## Density of states near the Fermi level and Fermi velocity computed for a set of crystals that contain nickel

Below are calculated density of states near the Fermi level and Fermi velocity for 8 crystals that contain nickel. The method throughout is PW91, and the code is FLEUR MaX-R8.1. The crystal structures were relaxed beforehand with PBE, not with the method used for these values. Unlike the other columns, the mean atomic mass is simply worked out from the formula.

| crystal | structure | DOS within 0.2 eV of the Fermi level (states/eV per atom) | mean atomic mass (u) | mean Fermi velocity (×10⁵ m/s) |
|---|---|---|---|---|
| NiSi | Pmmn | 0.3 | 43.4 | 5.8 |
| VNi2 | Immm | 0.9 | 56.1 | 3.3 |
| NiPtGe | I-4m2 | 0.3 | 108.8 | 8.2 |
| FeNi2Pt | P3m1 | 1.2 | 92.1 | 2.6 |
| NiCuIrRu | Pmm2 | 1.0 | 103.9 | 3.0 |
| BeNi | CsCl type | 0.5 | 33.9 | 4.2 |
| CoNiW2 | Pmmm | 0.7 | 121.3 | 3.8 |
| NiRu2 | CdI2 type | 1.4 | 86.9 | 3.6 |

The Fermi velocity ranges from 2.6 ×10⁵ m/s for FeNi2Pt up to 8.2 ×10⁵ m/s for NiPtGe. On the whole, the Fermi velocity goes down as the density of states near the Fermi level goes up. Expect some exceptions. Take NiRu2 (density of states near the Fermi level 1.4 states/eV per atom, Fermi velocity 3.6 ×10⁵ m/s) and NiCuIrRu (density of states near the Fermi level 1.0 states/eV per atom, Fermi velocity 3.0 ×10⁵ m/s). The first has the higher density of states near the Fermi level, but its Fermi velocity is higher, which goes against the trend.